Calculated formation energy, mean nearest-neighbour distance and density of crystals that contain aluminium

Using UPET, the formation energy, mean nearest-neighbour distance and density were calculated at the PET-OMAD-S level for 7 crystals that contain aluminium, and the values are summarised in the following table. It should be borne in mind that the mean atomic mass is determined by the formula and not by the calculations.

| crystal | structure | mean atomic mass (u) | formation energy (eV/atom) | mean nearest-neighbour distance (Å) | density (g/cm³) |
|---|---|---|---|---|---|
| Al2SbAs | Cm | 62.7 | -0.253 | 2.516 | 4.0 |
| Al2Ru3Mo3 | R32 | 80.6 | -0.173 | 2.486 | 9.4 |
| Al2In3P5 | I-4m2 | 55.3 | -0.335 | 2.459 | 3.9 |
| Al2Ga3AsP4 | R3m | 46.2 | -0.442 | 2.366 | 3.7 |
| Ti2AlC | R-3m | 33.7 | -0.739 | 2.287 | 4.1 |
| Sc4AlInN6 | Pmmn | 33.8 | -1.512 | 2.157 | 5.1 |
| Al2InAsN2 | Imm2 | 45.3 | -0.578 | 2.049 | 4.9 |

Crystals with a higher mean atomic mass generally have a higher formation energy as well. The comparison of Sc4AlInN6 with Ti2AlC runs counter to this trend. Although Sc4AlInN6 has the higher mean atomic mass of the two (33.8 u against 33.7 u), its formation energy is lower (-1.512 eV/atom against -0.739 eV/atom).